## Crystals that contain germanium: effective hole mass and band gap

The table lists the effective hole mass and band gap of 13 crystals that contain germanium, calculated with PBEsol in FLEUR MaX-R8.1. The crystal structures were relaxed beforehand with PBE.

```
crystal,hole mass (mₑ),band gap (eV)
RbGeIBr2 (P4/mmm),0.06,0.4
Sc2GeSe4 (I-4m2),0.51,0.5
SiGe (zinc blende),0.13,0.5
GeSnN2 (Ima2),0.63,0.8
Si5GeC4 (I-4),0.63,0.8
GeSnO3 (Amm2),1.76,0.9
HfPtGe (half-Heusler),0.30,1.1
SiGeSn2O8 (Immm),1.39,1.1
GeO2 (rutile),1.31,1.2
ZrPtGe (half-Heusler),0.37,1.2
ZrGeO4 (Cmmm),1.70,1.2
HfGeO4 (Cmmm),1.71,1.4
HfGeO4 (P-42_1m),1.93,2.2
```

The tendency is clear but not strict: a larger band gap usually means a larger effective hole mass. GeO2 and GeSnO3 do not fit. The band gap is larger for GeO2 (1.2 eV against 0.9 eV), while the effective hole mass of GeO2 is smaller (1.31 mₑ against 1.76 mₑ). The mean effective hole mass is 1.63 mₑ among the 6 crystals that contain oxygen and 0.38 mₑ among the rest.